Below, 13 crystals of space group P4/mmm that contain oxygen are listed together with their densities of states near the Fermi level, which were obtained from PBEsol calculations in FLEUR. Before the values were calculated, the structures were relaxed with PBE. Unlike the other columns, the mean atomic mass follows directly from the formula.

```
crystal    DOS within 0.2 eV of the Fermi level (states/eV per atom)  mean atomic mass (u)
Ba2MnNiO6                                                      0.943                 48.43
SmY2ClO4                                                       0.747                 53.45
SrCaAl2O6                                                      0.639                 27.77
Ba2VMoO6                                                       0.385                 51.75
Sr2TiRuO6                                                      0.364                 42.02
KLaNb2O6                                                       0.289                 45.98
Ba2TiWO6                                                       0.278                 60.24
Ba2TiMoO6                                                      0.269                 51.45
TaFePb2O6                                                      0.266                 74.72
TiNbPb2O6                                                      0.254                 65.12
Sr2TiNbO6                                                      0.199                 41.20
LiAgO                                                          0.121                 43.60
Sr2ScVO6                                                       0.113                 36.71
```

In this set, the density of states near the Fermi level and the mean atomic mass appear to be unrelated. The lowest density of states near the Fermi level was calculated for Sr2ScVO6 and the highest for Ba2MnNiO6, with values of 0.113 states/eV per atom and 0.943 states/eV per atom respectively. The density of states near the Fermi level is nearly the same for Ba2TiMoO6 (0.269 states/eV per atom) and TaFePb2O6 (0.266 states/eV per atom), but the mean atomic mass differs clearly: 51.45 u against 74.72 u.